## Calculated band gaps for crystals of space group P-43m

What follows is a table of 14 crystals of space group P-43m. The band gaps in it were calculated at the HSE06@PBE level with GPAW 26.7.0. Before these calculations, the structures had been relaxed with a different method, LDA. The mean atomic mass is listed for reference. It is fixed by the composition, not computed.

<table>
<tr><th>crystal</th><th>mean atomic mass (u)</th><th>band gap (eV)</th></tr>
<tr><td>Si3SnC4</td><td>31</td><td>2.5</td></tr>
<tr><td>SiSn3C4</td><td>54</td><td>2.4</td></tr>
<tr><td>Zn3CdS4</td><td>55</td><td>3.1</td></tr>
<tr><td>B4Sb3P</td><td>55</td><td>1.3</td></tr>
<tr><td>Hf3SnO8</td><td>65</td><td>5.9</td></tr>
<tr><td>ZnCd3S4</td><td>66</td><td>2.4</td></tr>
<tr><td>Li2Zn3Te4</td><td>80</td><td>2.4</td></tr>
<tr><td>NaLiZn3Te4</td><td>82</td><td>2.0</td></tr>
<tr><td>Na2Zn3Te4</td><td>84</td><td>1.9</td></tr>
<tr><td>Cd4TeS3</td><td>84</td><td>1.6</td></tr>
<tr><td>Zn3CdTe4</td><td>102</td><td>2.1</td></tr>
<tr><td>Cd4Te3S</td><td>108</td><td>1.4</td></tr>
<tr><td>ZnCd3Te4</td><td>114</td><td>1.8</td></tr>
<tr><td>Cd3HgTe4</td><td>131</td><td>1.2</td></tr>
</table>

As a rough rule, crystals with a higher mean atomic mass here tend to have a smaller band gap, though not in every case. For Zn3CdTe4 and B4Sb3P, the mean atomic mass is 102 u and 55 u, and the band gap is 2.1 eV and 1.3 eV. Here the crystal with the higher mean atomic mass has the larger band gap, against the tendency.